For 10 crystals that contain germanium, we calculated the elastic constant C33, elastic constant C13 and density with rigid-ion Morse, using LAMMPS. The results are collected in the table below.

\begin{tabular}{lrrr}
\hline
crystal & C33 (GPa) & C13 (GPa) & density (g/cm³) \\
\hline
GeSnO4 (P-42\_1m) & 504.7 & 147 & 6.65 \\
ZrZn2GeO6 (R3) & 363.6 & 145 & 6.20 \\
GeO2 (P4\_2/mnm) & 576.7 & 184 & 6.16 \\
SiGeSn2O8 (I-4) & 161.4 & 83 & 6.15 \\
MgZnGe2O6 (R3) & 309.1 & 89 & 5.59 \\
ZrMn2GeO6 (R3) & 291.2 & 136 & 5.49 \\
MgZn3GeO6 (R3m) & 219.3 & 129 & 5.30 \\
Mg4GeSnO8 (P3m1) & 271.2 & 60 & 4.14 \\
Mg2GeO4 (I-42d) & 160.8 & 110 & 3.56 \\
Mg4SiGeO8 (I-4) & 167.1 & 113 & 3.22 \\
\hline
\end{tabular}

Of all the entries, GeO2 reaches the highest elastic constant C13 (184 GPa), while Mg4GeSnO8 has the lowest elastic constant C13 (60 GPa). As a rule, though not a strict one, the elastic constant C13 increases along with the elastic constant C33. One departure concerns MgZnGe2O6 and MgZn3GeO6. With 309.1 GPa, MgZnGe2O6 has a higher elastic constant C33 than MgZn3GeO6 with 219.3 GPa, but its elastic constant C13 is lower: 89 GPa compared with 129 GPa. The mean elastic constant C13 is 100 GPa among the 5 entries that contain magnesium and 139 GPa among those that do not.